**Values of change in volume per atom and distance to the site's neighbours in a set of point defects in crystals that contain chlorine**

We calculated the change in volume per atom and distance to the site's neighbours of 11 point defects in crystals that contain chlorine with r2SCAN, using VASP 6.6.1, and list them in the following table.

```
crystal    crystal structure                      defect  change in volume (%)  mean distance to neighbours (Å)
CsClO3                P2_1/m                      25% Se                   1.3                            1.666
YClO                  P4/nmm  Zr-doped, cell of 24 atoms                   0.6                            2.119
CuCl             zinc blende  Se-doped, cell of 32 atoms                   0.8                            2.283
Rb3Cr2Cl9           P6_3/mmc   W-doped, cell of 28 atoms                   0.8                            2.435
SrClF                 P4/nmm                       25% O                   1.4                            2.520
Y2PCl3                P4/mmm  Si-doped, cell of 24 atoms                   1.3                            2.906
SrCl2               fluorite  Ca-doped, cell of 48 atoms                  -0.8                            2.950
K3BaSe2Cl             P4/mmm   S-doped, cell of 28 atoms                   0.0                            3.122
BaCl2               fluorite                     12.5% K                   0.3                            3.241
CsCl               rock salt  Rb-doped, cell of 32 atoms                  -1.0                            3.402
La5Pb3Cl            P6_3/mcm  Si-doped, cell of 36 atoms                  -1.1                            3.603
```

Crystals with a larger change in volume per atom tend to have a smaller distance to the site's neighbours. Compared with Zr-doped YClO, Si-doped Y2PCl3 has a larger change in volume per atom (1.3 % versus 0.6 %) and yet a larger distance to the site's neighbours (2.906 Å versus 2.119 Å). Of all entries, Si-doped La5Pb3Cl has the largest distance to the site's neighbours, at 3.603 Å, and CsClO3 with 25% Se the smallest distance to the site's neighbours, at 1.666 Å.